# Table of longitudinal speed of sound, transverse speed of sound and lattice parameter c for crystals of space group R32

The values below are calculated, not measured. They give the longitudinal speed of sound, transverse speed of sound and lattice parameter c of 6 crystals of space group R32, from PBEsol runs in GPAW.

```
crystal    longitudinal speed of sound (km/s)  transverse speed of sound (km/s)    c (Å)
ZnSiO3                                   8.14                             4.090  12.8007
ZnSnO3                                   6.07                             2.923  14.1883
AlInS3                                   5.88                             2.998  16.8908
CdSnO3                                   5.52                             2.606  14.3707
GaInS3                                   5.26                             2.483  17.0561
Zr2CdHgS6                                4.85                             2.226  17.4715
```

Of all crystals here, ZnSiO3 has the highest longitudinal speed of sound. Its value is 8.14 km/s. The lowest longitudinal speed of sound belongs to Zr2CdHgS6, with 4.85 km/s. As a rule, the transverse speed of sound is higher where the longitudinal speed of sound is higher. The rule does not always hold. Compare ZnSnO3 and AlInS3: longitudinal speed of sound 6.07 km/s and 5.88 km/s, transverse speed of sound 2.923 km/s and 2.998 km/s. Here the crystal with the higher longitudinal speed of sound has the lower transverse speed of sound, against the trend.